Calculations with PBE in Quantum ESPRESSO supplied the change in volume per atom, density of states near the Fermi level and distance to the site's neighbours shown for the 18 point defects in crystals that contain molybdenum in this table.

```
crystal	crystal structure	defect	change in volume (%)	DOS within 0.4 eV of the Fermi level (states/eV per atom)	mean distance to neighbours (Å)
W3Mo2Si6Ge4	I4mm	25% As	0.734	0.26	2.76
WMoN2	P6_3/mmc	Ti-doped, cell of 32 atoms	-0.275	0.36	2.22
NbW2Mo3C6	P3m1	16.7% B	1.835	0.38	2.35
MoP	WC type	12.5% Se, −0.8% biaxial strain in the (0001) plane	0.899	0.39	2.52
TaW2MoP4	Pmm2	12.5% Nb	0.538	0.42	2.51
Ta2AlMoN2	P4mm	S-doped, cell of 24 atoms	3.882	0.46	2.43
W5Mo2	I4/mmm	25% Nb	0.906	0.48	2.77
Mo3Ge	Pm-3n	12.5% Ga	0.004	0.52	2.78
W3Mo	Cmmm	25% Cr	-1.379	0.54	2.72
W3Mo5	Pmmm	16.7% Nb	0.520	0.54	2.76
MoN	WC type	C-doped, cell of 36 atoms	0.057	0.54	2.18
HfTiMo2Si4	Pmm2	12.5% Ge	0.888	0.61	2.88
TaMo5	Cmmm	5% Pb	1.956	0.61	2.87
Mo	bcc	Pb-doped, cell of 32 atoms	1.371	0.63	2.84
Ta2NbMo4	Fmm2	12.5% W	0.100	0.68	2.97
Al2Mo4CN	P-3m1	25% Zn	-0.385	0.71	2.88
TaMo	Cmmm	25% Mn	-3.121	0.71	2.77
Nb2WMo	P2/m	25% Sc	1.679	0.95	2.84
```

Of the crystals in the table, Nb2WMo with 25% Sc has the highest density of states near the Fermi level, at 0.95 states/eV per atom, and W3Mo2Si6Ge4 with 25% As has the lowest, at 0.26 states/eV per atom. Sorting the table by distance to the site's neighbours shows the density of states near the Fermi level changing in the same direction in most cases, if not in all. Not every pair follows it, however. For W3Mo2Si6Ge4 with 25% As the distance to the site's neighbours is 2.76 Å and for C-doped MoN it is 2.18 Å, so W3Mo2Si6Ge4 with 25% As has the larger distance to the site's neighbours, but its density of states near the Fermi level of 0.26 states/eV per atom is lower than the 0.54 states/eV per atom found for C-doped MoN. The crystals W3Mo2Si6Ge4 with 25% As and TaMo with 25% Mn have nearly the same distance to the site's neighbours, 2.76 Å and 2.77 Å, but their density of states near the Fermi level differs clearly, at 0.26 states/eV per atom and 0.71 states/eV per atom. A mean density of states near the Fermi level of 0.67 states/eV per atom is found for the 3 crystals that contain niobium, compared with 0.52 states/eV per atom for all other entries.